The table lists 11 point defects in crystals that contain cobalt with their density of states near the Fermi level and maximum atomic spin moment, all calculated with PBEsol in SIESTA 5.4.2. Structural relaxation was done first, with PBE, and the calculations here were run on the resulting structures.

```
crystal    crystal structure                                             defect  DOS within 0.4 eV of the Fermi level (states/eV per atom)  max. spin moment of an atom (μB)
Co3S4                  Fd-3m                         Zn-doped, cell of 28 atoms                                                        0.6                             0.002
Al6Co5Ru              P4/mmm  Al-on-Co antisite (site 2 of 3), cell of 24 atoms                                                        0.5                             0.093
TaNbCo4                F-43m                       Ta vacancy, cell of 23 atoms                                                        1.5                             0.347
LiCo2O4                 P2/m         Co vacancy (site 1 of 2), cell of 27 atoms                                                        0.5                             0.740
Zr2Co21B6              Fm-3m                   O interstitial, cell of 30 atoms                                                        1.1                             1.483
CoPd3             Cu3Au type                Pd-on-Co antisite, cell of 32 atoms                                                        1.4                             2.108
CoNiO2                  R-3m                         Sb-doped, cell of 28 atoms                                                        0.7                             2.278
Fe7Co                  Im-3m                Fe-on-Co antisite, cell of 32 atoms                                                        0.8                             2.445
Zn5CoO6                   Cm          O vacancy (site 2 of 6), cell of 35 atoms                                                        0.2                             2.622
Fe3Co2Ni                Cmmm                       Co vacancy, cell of 23 atoms                                                        0.9                             2.845
MnCoSb          half-Heusler                         Ag-doped, cell of 24 atoms                                                        0.6                             3.608
```

There is no clear connection here between the density of states near the Fermi level and the maximum atomic spin moment. The 3 crystals that contain oxygen have a mean density of states near the Fermi level of 0.5 states/eV per atom, the others one of 0.9 states/eV per atom.